The table below covers 15 antimony-doped crystals that contain sulfur. Its columns give the substitution energy, change in volume per atom and distance to the site's neighbours. None of these values was measured. They come from PBE calculations in VASP 6.6.1.

| crystal | crystal structure | defect | substitution energy (eV) | change in volume (%) | mean distance to neighbours (Å) |
|---|---|---|---|---|---|
| CdHgTeS | P2 | Sb-doped, cell of 24 atoms | 1.0 | -0.8 | 2.8692 |
| Sn2TeS3 | Ima2 | Sb-doped, cell of 24 atoms | 0.5 | 0.0 | 2.7990 |
| SnSeS | C2 | Sb-doped, cell of 24 atoms | 1.6 | 0.5 | 2.9823 |
| Re3MoTe4S4 | R3m | Sb-doped, cell of 24 atoms | 0.4 | 0.5 | 2.7755 |
| FeCu2SnS4 | Fmm2 | Sb-doped, cell of 32 atoms | 0.9 | 0.7 | 2.5943 |
| Hg2SeS | P3m1 | Sb-doped, cell of 36 atoms | 1.2 | 1.0 | 2.7497 |
| Mg2SnPb3S6 | P3m1 | Sb-doped, cell of 36 atoms | 2.2 | 1.0 | 3.0513 |
| AlAgSeS | R3m | Sb-doped, +3% biaxial strain in the (0001) plane, cell of 28 atoms | 1.0 | 1.3 | 2.7173 |
| MgZn2HgS4 | P3m1 | Sb-doped, cell of 32 atoms | 1.8 | 1.9 | 2.6729 |
| Zn6SeS5 | P3m1 | Sb-doped, cell of 48 atoms | 2.9 | 1.9 | 2.5706 |
| MgPbSeS | R3m | Sb-doped, cell of 28 atoms | 2.3 | 2.1 | 2.9158 |
| LaCuSO | P4/nmm | Sb-doped, cell of 32 atoms | 2.2 | 2.9 | 2.5840 |
| AlGaCdS4 | P2 | Sb-doped, cell of 28 atoms | 2.7 | 3.0 | 2.7151 |
| Mg2ZnCdS4 | I-42m | Sb-doped, +1.2% biaxial strain in the (001) plane, cell of 32 atoms | 3.4 | 3.1 | 2.7325 |
| CdSO4 | Pmn2_1 | Sb-doped, cell of 24 atoms | 2.5 | 5.6 | 2.5265 |

Of all crystals here, Sb-doped CdSO4 has the largest change in volume per atom: 5.6 %. Sb-doped CdHgTeS has the smallest change in volume per atom: -0.8 %. Crystals with a larger change in volume per atom tend to have a higher substitution energy as well. Sb-doped Re3MoTe4S4 and Sb-doped CdHgTeS break the pattern. Sb-doped Re3MoTe4S4 has the larger change in volume per atom, at 0.5 % against -0.8 %. Its substitution energy, 0.4 eV, is lower than the 1.0 eV of Sb-doped CdHgTeS. The same happens with Sb-doped AlAgSeS and Sb-doped SnSeS. Sb-doped AlAgSeS has a larger change in volume per atom than Sb-doped SnSeS (1.3 % vs. 0.5 %). But the substitution energy of Sb-doped AlAgSeS is lower: 1.0 eV vs. 1.6 eV. The 3 crystals that contain tellurium have a mean change in volume per atom of -0.1 %. For the others the mean is 2.1 %. The defect energies are for neutral defects, with atoms exchanged with the pure elements.